For this exercise we took 13 crystals of space group P4/mmm and calculated their Poisson's ratio, density and shear modulus with PET-OMat-S, using UPET. The results are in the table. Whether all of these crystals can be made was not something these calculations revealed. Some of them are found only on paper.

| crystal | Poisson's ratio | density (g/cm³) | shear modulus (GPa) |
|---|---|---|---|
| Mn2FeNi | 0.010 | 8.589 | 117 |
| Mn2Al3Co | 0.247 | 5.450 | 92 |
| BaSrZr2O6 | 0.251 | 5.626 | 89 |
| MnAlCo2 | 0.276 | 7.195 | 97 |
| Ti2TaAlRu4 | 0.276 | 9.967 | 111 |
| Sn4Te3Se | 0.278 | 6.141 | 20 |
| ScNbGa2 | 0.290 | 6.558 | 59 |
| Al2AsP | 0.296 | 3.788 | 46 |
| FeNi6Pt | 0.300 | 10.826 | 89 |
| AcLa | 0.312 | 7.422 | 10 |
| Al6CoPtRh4 | 0.326 | 8.531 | 72 |
| Al5Ni4Pt | 0.332 | 7.469 | 62 |
| TiNb2Mo3 | 0.437 | 8.707 | 25 |

The highest shear modulus in the table belonged to Mn2FeNi, with 117 GPa, and the lowest to AcLa, with 10 GPa. Next we compared the Poisson's ratio with the shear modulus. Crystals with a higher Poisson's ratio mostly had a lower shear modulus, though not in every case.

The trend did not hold for every pair. Al6CoPtRh4 had the higher Poisson's ratio (0.326 against 0.278), yet its shear modulus (72 GPa) was higher than that of Sn4Te3Se (20 GPa). We split the table into two groups. The 3 crystals that contain manganese had a mean shear modulus of 102 GPa, and the rest had a mean of 58 GPa. We compared MnAlCo2 and Sn4Te3Se, which had nearly the same Poisson's ratio: 0.276 and 0.278. Their shear modulus came out clearly different, at 97 GPa and 20 GPa.